### Films that contain sulfur: surface energy and band gap

We calculated the surface energy and band gap of 10 films that contain sulfur with r2SCAN. The calculations were run in VASP. The results are in the table.

```
crystal               crystal structure    film  surface energy (J/m²)  band gap (eV)
CdHgTeS(11-20)                     P3m1   4.4 Å                   0.14           2.14
K2S(111)                   antifluorite  12.9 Å                   0.20           2.56
Zn2CdHg3Se3S3(10-10)               P31m  18.5 Å                   0.26           1.03
ZnHgSeS(11-20)                     P3m1   6.1 Å                   0.29           1.99
SnSeS(110)                         Imma   5.3 Å                   0.32           1.27
SnS2(001)                         Fd-3m   7.9 Å                   0.39           1.36
MgCd5SeS5(10-10)                   P31m  18.6 Å                   0.42           2.10
ZnCd2SeS2(100)                    I-4m2   6.1 Å                   0.46           1.94
OsS2(001)                          Pa-3  11.2 Å                   1.49           0.69
ZrSiS(100)                       P4/nmm  12.4 Å                   1.71           0.00
```

The surface energy and the band gap tend to move in opposite directions. A crystal with a higher surface energy usually has a smaller band gap. MgCd5SeS5(10-10) does not fit the trend when compared with Zn2CdHg3Se3S3(10-10). It has the higher surface energy of the two (0.42 J/m² and 0.26 J/m²). However, its band gap is larger (2.10 eV and 1.03 eV). One more exception is ZnCd2SeS2(100) compared with SnSeS(110). Its surface energy is higher, 0.46 J/m² against 0.32 J/m². Its band gap is larger, 1.94 eV against 1.27 eV.